Listed here are lattice parameter a and lattice parameter b for 6 crystals of space group Cc that contain sulfur. The values were obtained from calculations with LDA in SIESTA.

| crystal | a (Å) | b (Å) |
|---|---|---|
| Zn3SeS2 | 6.647 | 11.52 |
| InAgSeS | 8.322 | 8.35 |
| GaAgSeS | 8.141 | 8.17 |
| AlAgSeS | 8.107 | 8.13 |
| ScAgSeS | 8.012 | 8.10 |
| GaCuSeS | 7.630 | 7.63 |

Of the listed crystals, Zn3SeS2 has the largest lattice parameter b, at 11.52 Å, and GaCuSeS the smallest, at 7.63 Å. Across the table, the lattice parameter a shows no clear dependence on the lattice parameter b.